## Crystals with the cubic perovskite structure: longitudinal speed of sound, lattice parameter a and transverse speed of sound

Below are the longitudinal speed of sound, lattice parameter a and transverse speed of sound of 8 crystals with the cubic perovskite structure. All values were calculated with revPBE using SIESTA.

```
crystal,longitudinal speed of sound (km/s),a (Å),transverse speed of sound (km/s)
BaTaO3,5.78,4.142,3.2
ScInO3,5.85,4.088,2.8
SiPbO3,6.15,3.778,3.6
BaZrO3,6.60,4.251,3.9
LaScO3,7.00,4.098,4.1
SnSiO3,7.63,3.738,4.4
GeSiO3,8.33,3.634,4.8
CaSiO3,9.77,3.638,6.0
```

Where the longitudinal speed of sound is higher, the lattice parameter a is usually smaller. BaZrO3 and ScInO3 go against this. The longitudinal speed of sound of BaZrO3 is higher (6.60 km/s versus 5.85 km/s), but its lattice parameter a, 4.251 Å, is larger than the 4.088 Å of ScInO3. Likewise, LaScO3 has a higher longitudinal speed of sound than SiPbO3 (7.00 km/s and 6.15 km/s), while its lattice parameter a is larger, with 4.098 Å for LaScO3 and 3.778 Å for SiPbO3.